Each of the 7 crystals of space group Immm that contain oxygen below is given with its effective electron mass, band gap and effective hole mass. These were calculated with PBE in SIESTA 5.4.2.

| crystal | electron mass (mₑ) | band gap (eV) | hole mass (mₑ) |
|---|---|---|---|
| SiGe2SnO8 | 0.2 | 1.41 | 1.407 |
| Si2GeSnO8 | 0.3 | 1.75 | 1.449 |
| HfSiGe2O8 | 0.3 | 1.82 | 1.656 |
| Hf2GeSnO8 | 0.3 | 1.67 | 1.725 |
| Hf2SiSnO8 | 0.4 | 1.82 | 1.664 |
| ZrHf2SnO8 | 0.5 | 2.20 | 1.924 |
| TaNbAl2O8 | 0.9 | 1.49 | 1.674 |

- Where the effective hole mass is larger, the effective electron mass is mostly larger as well.
- One exception is Hf2GeSnO8 against Hf2SiSnO8. Hf2GeSnO8 has the larger effective hole mass (1.725 mₑ against 1.664 mₑ), but its effective electron mass is smaller: 0.3 mₑ against 0.4 mₑ.
- HfSiGe2O8 and TaNbAl2O8 nearly match in effective hole mass, at 1.656 mₑ and 1.674 mₑ. They differ clearly in effective electron mass, at 0.3 mₑ and 0.9 mₑ.
- The mean effective electron mass is 0.3 mₑ for the 4 crystals that contain germanium and 0.6 mₑ for the rest.

Whether every crystal here can be made is not shown by such calculations. Some exist only on paper.